We worked through 9 crystals of two elements in VASP, computing the density of states near the Fermi level, density and volume per atom of each with AM05, and the results went into the table below.

| crystal | DOS within 0.2 eV of the Fermi level (states/eV per atom) | density (g/cm³) | volume per atom (Å³) |
|---|---|---|---|
| LaZn2 (Imma) | 0.81 | 7.04 | 21.2 |
| Zn3As2 (Pn-3m) | 0.20 | 5.76 | 20.0 |
| Au2Sn (I4/mmm) | 0.28 | 14.75 | 19.2 |
| AlRe2 (I4/mmm) | 0.44 | 15.76 | 14.0 |
| CoPd (P4/mmm) | 1.25 | 10.88 | 12.6 |
| GaNi (CsCl type) | 0.42 | 9.02 | 11.8 |
| WO2 (rutile) | 0.29 | 10.91 | 10.9 |
| NiCu (CsCl type) | 1.58 | 9.38 | 10.8 |
| Ni2B (I4/mcm) | 0.60 | 8.40 | 8.4 |

Of all the crystals, AlRe2 had the highest density, 15.76 g/cm³, and Zn3As2 had the lowest density, 5.76 g/cm³. We looked for a link between volume per atom and density and, for these crystals, did not find a clear one. For density we took the average atomic mass and divided it by the volume per atom. If the mass is in u and the volume in Å³, the factor 1.6605 brings it to g/cm³.